## Values of bulk modulus, Poisson's ratio and elastic constant C11 for crystals that contain palladium

The table lists 13 crystals that contain palladium together with their bulk modulus, Poisson's ratio and elastic constant C11. All values were calculated with PBEsol in the unnamed code.

<table>
<tr><th>crystal</th><th>bulk modulus (GPa)</th><th>Poisson's ratio</th><th>C11 (GPa)</th></tr>
<tr><td>Rb4PdPt (R-3m)</td><td>13</td><td>0.3010</td><td>20.6</td></tr>
<tr><td>PdPb (NiAs type)</td><td>99</td><td>0.3803</td><td>115.9</td></tr>
<tr><td>ThPd2Ge2 (I4/mmm)</td><td>145</td><td>0.3428</td><td>197.6</td></tr>
<tr><td>ZnPdRuPb (P4mm)</td><td>151</td><td>0.3709</td><td>199.3</td></tr>
<tr><td>AlPd (R-3m)</td><td>158</td><td>0.3359</td><td>223.1</td></tr>
<tr><td>Cu7Pd (Fm-3m)</td><td>173</td><td>0.3352</td><td>221.2</td></tr>
<tr><td>CuPdO2 (R-3m)</td><td>180</td><td>0.3792</td><td>201.3</td></tr>
<tr><td>CrPd4 (I4/m)</td><td>186</td><td>0.3477</td><td>258.6</td></tr>
<tr><td>PdMoSi2 (P4/mmm)</td><td>199</td><td>0.4165</td><td>260.9</td></tr>
<tr><td>FePd3 (Cu3Au type)</td><td>200</td><td>0.3252</td><td>265.0</td></tr>
<tr><td>PdIrO2 (R-3m)</td><td>210</td><td>0.3897</td><td>262.6</td></tr>
<tr><td>Ta8Pd (I4/mmm)</td><td>212</td><td>0.3388</td><td>301.3</td></tr>
<tr><td>PdRu (P4/mmm)</td><td>272</td><td>0.2973</td><td>432.2</td></tr>
</table>

The bulk modulus is highest for PdRu (272 GPa) and lowest for Rb4PdPt (13 GPa). The bulk modulus and the elastic constant C11 tend to move together. A crystal with a higher bulk modulus usually has a higher elastic constant C11 as well. CuPdO2 and AlPd go against this tendency. CuPdO2 has the higher bulk modulus of the two (180 GPa and 158 GPa), but its elastic constant C11 of 201.3 GPa is lower than that of AlPd, which is 223.1 GPa.